The table below lists the degree of spin polarisation near the Fermi level, mean nearest-neighbour distance, net spin moment per atom and density of 11 crystals of space group Fm-3m. I calculated all values with r2SCAN+rVV10 in the unnamed plane-wave code.

```
crystal	degree of spin polarisation (%)	mean nearest-neighbour distance (Å)	net moment per atom (μB)	density (g/cm³)
Fe7Ru	53.1	2.6001	2.656	8.22
Fe7Cu	69.1	2.5591	2.417	7.96
Fe7Co	72.0	2.5560	2.669	7.91
TiCoF6	100.0	1.8855	0.375	3.20
CoSnF6	100.0	1.9696	0.375	3.87
HfCoF6	100.0	1.9977	0.375	4.55
MnFe7	63.7	2.5931	2.915	7.51
La2ZrCoO6	100.0	2.1546	0.300	6.74
Ba2TaRuO6	99.8	2.1691	0.100	8.21
ZrCoF6	100.0	2.0054	0.375	3.39
Fe7Ni	73.3	2.5539	2.540	7.92
```

As a tendency, the mean nearest-neighbour distance and the density rise together in this table. The tendency does not hold for MnFe7 and Ba2TaRuO6. The mean nearest-neighbour distance of MnFe7 is 2.5931 Å and that of Ba2TaRuO6 is 2.1691 Å, but the density of MnFe7, 7.51 g/cm³, is lower than the 8.21 g/cm³ of Ba2TaRuO6.

The series TiCoF6 3.20 g/cm³, ZrCoF6 3.39 g/cm³, HfCoF6 4.55 g/cm³ differs in a single element, taken from successive rows of one group, and the density grows from each member to the next. The mean density is 3.75 g/cm³ for the 4 crystals that contain fluorine and 7.78 g/cm³ for all other crystals here.